# Mean nearest-neighbour distance and minimum optical phonon frequency of crystals of space group R3m that contain chlorine

For this exercise we take 10 crystals of space group R3m that contain chlorine and tabulate their mean nearest-neighbour distance and minimum optical phonon frequency, values that were calculated with MACE-MPA-0 using MACE. Note that the column for the mean atomic mass comes from the formula alone and not from the calculations.

```
crystal,mean nearest-neighbour distance (Å),min. optical phonon at Γ (cm⁻¹),mean atomic mass (u)
Hg2SbCl,2.80,-36.02,140
Hg2PCl,2.58,-25.95,117
Cu2BiCl,2.40,34.98,93
InAgAsCl,2.61,21.48,83
Y2Ni3SbCl,2.56,59.34,73
K2ReBr3Cl3,2.70,-28.04,68
LiInAsCl,2.57,63.74,58
K2MoBr3Cl3,2.71,-33.82,58
K2NbBr3Cl3,2.75,-27.97,57
Mg2SbCl,2.63,58.16,51
```

Of all the crystals in the table, LiInAsCl has the highest minimum optical phonon frequency, 63.74 cm⁻¹, and Hg2SbCl the lowest, -36.02 cm⁻¹. There is a general tendency for the mean nearest-neighbour distance to be smaller in crystals whose minimum optical phonon frequency is higher, even if not every pair follows it. A case that runs against it is LiInAsCl, whose minimum optical phonon frequency of 63.74 cm⁻¹ exceeds the 34.98 cm⁻¹ of Cu2BiCl, while its mean nearest-neighbour distance of 2.57 Å is larger than the value for Cu2BiCl, 2.40 Å. Among the crystals, 3 contain potassium. Their mean minimum optical phonon frequency is -29.94 cm⁻¹, against 25.10 cm⁻¹ for the others.

Some of the phonon frequencies listed in the table are negative. These are imaginary frequencies written with a minus sign, and their presence means that the structure, as given, is not stable.